### Minimum direct gap and electronic permittivity of crystals that contain aluminium

Each of the 12 crystals that contain aluminium in this table has its minimum direct gap and electronic permittivity from a PBEsol calculation run in VASP.

| crystal | structure | minimum direct gap (eV) | electronic relative permittivity |
|---|---|---|---|
| AlPO4 | I-4 | 5.741 | 2.153 |
| YAl3O6 | R-3 | 4.989 | 3.310 |
| CaMgAl4O8 | F-43m | 4.689 | 3.252 |
| ScAlGa2O6 | R-3 | 3.796 | 4.105 |
| Al2GaBN4 | Pm | 3.662 | 5.055 |
| AlAgSiS4 | I-4 | 3.009 | 5.696 |
| La2YAlO6 | P3m1 | 2.863 | 4.897 |
| ScAlGa2N4 | P-4m2 | 2.510 | 5.967 |
| YAl2InO6 | R32 | 2.275 | 4.478 |
| AlGa3P4 | P-4m2 | 1.490 | 10.069 |
| Al4AsP3 | I-42m | 1.398 | 8.620 |
| Al6SbAs5 | P31m | 1.304 | 10.048 |

No other crystal in the table reaches the minimum direct gap of AlPO4, 5.741 eV, and none falls below that of Al6SbAs5, 1.304 eV. In most rows, electronic permittivity and minimum direct gap pull in opposite directions: a higher electronic permittivity usually comes with a smaller minimum direct gap. AlAgSiS4 and YAl2InO6 do not fit the pattern. The electronic permittivity of AlAgSiS4, 5.696, is higher than that of YAl2InO6, 4.478, but its minimum direct gap is larger: 3.009 eV versus 2.275 eV.